Comparing elastic constant C44, Debye temperature and elastic constant C12 across crystals of two elements

For this part of the report we calculated the elastic constant C44, Debye temperature and elastic constant C12 of 14 crystals of two elements using SevenNet-l3i5 in SevenNet, and the results are collected in the table.

```
crystal,structure,C44 (GPa),elastic Debye temperature (K),C12 (GPa)
GePb,zinc blende,3,73.30,30
Cd7Pd3,Im-3m,9,133.44,56
IrPb,P6/mmm,17,165.25,111
PbTe,rock salt,12,166.54,9
Li3Ag,P6_3/mmc,10,213.45,25
Zr5Se4,I4/m,36,265.22,55
Cu3Pt,Cu3Au type,85,313.83,145
FeCu3,P4/mmm,72,344.00,114
NbZn2,cubic Laves,51,354.27,104
Ni3Sn,Cu3Au type,75,356.11,135
Al5Ni,P4/mmm,20,381.40,97
CrNi3,P-6m2,57,438.23,237
AlNi7,I4/mmm,111,447.58,162
Cr3B2,P4/mbm,188,757.85,216
```

Cr3B2 comes out with the highest Debye temperature in the table, 757.85 K, while GePb has the lowest, 73.30 K. Crystals with a higher elastic constant C44 mostly also have a higher Debye temperature. This does not hold for Cu3Pt and Al5Ni, though: the elastic constant C44 of Cu3Pt is higher (85 GPa compared with 20 GPa), yet its Debye temperature is lower than that of Al5Ni (313.83 K compared with 381.40 K). IrPb and Li3Ag also break the pattern: IrPb has the higher elastic constant C44 (17 GPa against 10 GPa), yet its Debye temperature of 165.25 K is lower than the 213.45 K of Li3Ag.